**Defect formation energy and outward shift of the neighbours of point defects in crystals that contain scandium**

This brief covers 12 point defects in crystals that contain scandium. Their defect formation energy and outward shift of the neighbours were calculated with r2SCAN, run in VASP 6.6.1.

```
crystal    crystal structure                                              defect  defect formation energy (eV)  mean outward shift of neighbours (Å)
LaScAl2O6               Imm2                        Sc vacancy, cell of 39 atoms                        12.486                                  0.24
YSc3Al2N6               P3m1                         Y vacancy, cell of 47 atoms                         7.780                                  0.09
ScN              zinc blende                        Sc vacancy, cell of 31 atoms                         6.136                                  0.33
ScInN2                  R-3m                        In vacancy, cell of 27 atoms                         5.227                                  0.13
ScAlN2                  R-3m          N vacancy (next to 6 Sc), cell of 31 atoms                         4.721                                  0.04
Sc3InN4                Pm-3m                 In-on-Sc antisite, cell of 32 atoms                         4.570                                  0.05
YSc5N6                  C2/m          N vacancy (next to 6 Sc), cell of 35 atoms                         3.951                                  0.09
Y3Sc2AlN6               P3m1           N vacancy (site 5 of 6), cell of 35 atoms                         3.943                                  0.09
Mg2Sc               P6_3/mmc                        Sc vacancy, cell of 23 atoms                         1.884                                 -0.02
Y3ScIn2N6               Pmmm  N vacancy (next to 4 In and 2 Y), cell of 23 atoms                         1.721                                  0.03
YScO3                 P2_1/m                  Y-on-Sc antisite, cell of 30 atoms                        -0.150                                  0.08
YSc2InN4                P2/m                  Y-on-In antisite, cell of 32 atoms                        -4.053                                  0.01
```

The outward shift of the neighbours of the Sc vacancy in ScN is the largest in the table, at 0.33 Å, and that of the Sc vacancy in Mg2Sc the smallest, at -0.02 Å. On the whole, the outward shift of the neighbours rises with the defect formation energy. For the N vacancy in ScAlN2 and the N vacancy in Y3Sc2AlN6 the order is different: the N vacancy in ScAlN2 has the higher defect formation energy (4.721 eV versus 3.943 eV), while its outward shift of the neighbours (0.04 Å) is smaller than that of the N vacancy in Y3Sc2AlN6 (0.09 Å). Another exception is the Y vacancy in YSc3Al2N6. Although it has a higher defect formation energy than the In vacancy in ScInN2 (7.780 eV compared with 5.227 eV), its outward shift of the neighbours of 0.09 Å is smaller than the 0.13 Å found for the In vacancy in ScInN2.